## Table of volume per atom and minimum optical phonon frequency for crystals that contain phosphorus

This table collects the volume per atom and minimum optical phonon frequency of 11 crystals that contain phosphorus. The values come from MACE-MPA-0 calculations carried out in MACE. The mean atomic mass follows directly from each formula and is not a calculated quantity.

```
crystal    structure  volume per atom (Å³)  mean atomic mass (u)  min. optical phonon at Γ (cm⁻¹)
Si2PN3          P2_1                 11.30                  21.5                          -173.42
Ni4P3S5           R3                 14.60                  40.7                           130.71
ZnAlCuP2        Pmmm                 18.54                  43.6                            73.20
CaMgZr2P4     P4/mmm                 19.66                  46.3                            64.73
Al2SbP           R3m                 24.72                  51.7                            75.76
CrCoAsP         P3m1                 13.34                  54.2                           154.78
Cr2PdRuP4      P-3m1                 13.17                  54.4                            62.23
GaBSbP          Pmm2                 18.85                  58.3                            82.21
GaIn2P3         Imm2                 24.74                  65.4                            73.99
InBSbP           R3m                 22.33                  69.6                            64.88
Ba8Pb2AsP       Amm2                 42.24                 134.9                           -35.16
```

Knowing the mean atomic mass of a crystal in this table says little about its minimum optical phonon frequency. CrCoAsP shows the highest minimum optical phonon frequency of the set, 154.78 cm⁻¹, and Si2PN3 the lowest, -173.42 cm⁻¹.

Negative entries in the table denote imaginary phonon frequencies. Their presence indicates that the structure is not stable in this form.